Here we look at 9 crystals of four elements. For each one, the table gives the mean nearest-neighbour distance and reflectance at 589 nm, calculated with HSE06 using VASP.

| crystal | structure | mean nearest-neighbour distance (Å) | reflectance at 589 nm (%) |
|---|---|---|---|
| La2AlGaO6 | R-3 | 2.018 | 11 |
| La2ScAlO6 | R-3 | 2.029 | 12 |
| SrCaTi2O6 | P4/mmm | 2.088 | 14 |
| Ba2TaBiO6 | C2/m | 2.167 | 14 |
| Ba2HfTiO6 | P4/mmm | 2.167 | 13 |
| ScInAg2S4 | P2/m | 2.417 | 19 |
| Mg3ZnSe2S2 | Pm | 2.431 | 13 |
| Mg2InAgS4 | I-42m | 2.471 | 14 |
| MgSn2SeS2 | I4/mmm | 2.659 | 38 |

In this table, a higher reflectance at 589 nm mostly comes with a larger mean nearest-neighbour distance. We should read this as a tendency, since not every pair of crystals follows it. SrCaTi2O6 does not follow this pattern. Its reflectance at 589 nm of 14 % is higher than the 13 % of Mg3ZnSe2S2, yet its mean nearest-neighbour distance, 2.088 Å, is smaller than that of Mg3ZnSe2S2 (2.431 Å). Of all the crystals in the table, MgSn2SeS2 has the largest mean nearest-neighbour distance, at 2.659 Å, and La2AlGaO6 has the smallest mean nearest-neighbour distance, at 2.018 Å.